### Data set of crystals that contain arsenic: density and mean nearest-neighbour distance

The table below gives density and mean nearest-neighbour distance for 11 crystals that contain arsenic, calculated with r2SCAN using GPAW.

```
crystal                density (g/cm³)  mean nearest-neighbour distance (Å)
InIrAs (half-Heusler)             10.8                                2.676
SrHg2As2 (P-3m1)                   8.0                                2.813
SrMnAuAs2 (I-4m2)                  7.3                                2.773
AlGa3BiAs3 (Amm2)                  5.6                                2.495
Ga3SbAs2 (I-4m2)                   5.4                                2.506
AlGaIn2Sb2As2 (Cm)                 5.2                                2.562
AlGa4Sb2As3 (Cm)                   5.1                                2.500
ScAl2GaAs4 (I4/mmm)                5.0                                2.631
AlGaAsN (P3m1)                     4.7                                2.101
Al2Ga2SbAs2P (Amm2)                4.3                                2.445
Al4As3P (I-42m)                    3.4                                2.414
```

As a rule, the density is higher where the mean nearest-neighbour distance is larger. This is a tendency, not a strict law. Compare ScAl2GaAs4 with AlGa3BiAs3. Although ScAl2GaAs4 has the larger mean nearest-neighbour distance (2.631 Å, against 2.495 Å), its density of 5.0 g/cm³ is lower than the 5.6 g/cm³ of AlGa3BiAs3. The largest mean nearest-neighbour distance here is that of SrHg2As2, 2.813 Å, and the smallest is that of AlGaAsN, 2.101 Å.